Results for crystals of space group P-3m1 (formation energy and density of states near the Fermi level)

What follows are calculated formation energy and density of states near the Fermi level for 16 crystals of space group P-3m1. I did the calculations in VASP at the r2SCAN level. Keep in mind that the mean atomic mass is not a computed result. It is fixed by the composition.

```
crystal,formation energy (eV/atom),mean atomic mass (u),DOS within 0.2 eV of the Fermi level (states/eV per atom)
MgSc2C2,-0.2964,27.65,0.0
SrAl2Si2,-0.3587,39.55,0.1
SrCaCu2P2,-0.9725,52.79,0.1
ZrTi2C3,-0.9955,37.17,0.1
CoPt2Si6,-0.4346,68.62,0.2
Al3Cu2,-0.1932,41.61,0.2
ZrHf2CN2,-1.7628,81.37,0.3
InCu2,0.2408,80.64,0.3
MgZn2Te3,-0.4505,89.64,0.3
Al2GaInSe6,-0.6687,71.23,0.4
Ir2RuSi6,-0.4324,72.67,0.4
Ti2MoN3,-1.4031,38.95,0.5
Bi2SbS3,-0.0368,105.98,0.5
AlCo2,-0.3566,48.28,0.6
Ta2NbP3,-0.5490,91.29,0.6
Y2AsTe2S,-1.0532,90.00,0.8
```

The spread in formation energy is set by InCu2, at 0.2408 eV/atom, and ZrHf2CN2, at −1.7628 eV/atom. I looked for a trend between formation energy and density of states near the Fermi level, but the values look scattered. I find almost equal formation energies for SrAl2Si2 and AlCo2, −0.3587 eV/atom and −0.3566 eV/atom, yet the density of states near the Fermi level is 0.1 states/eV per atom for one and 0.6 states/eV per atom for the other.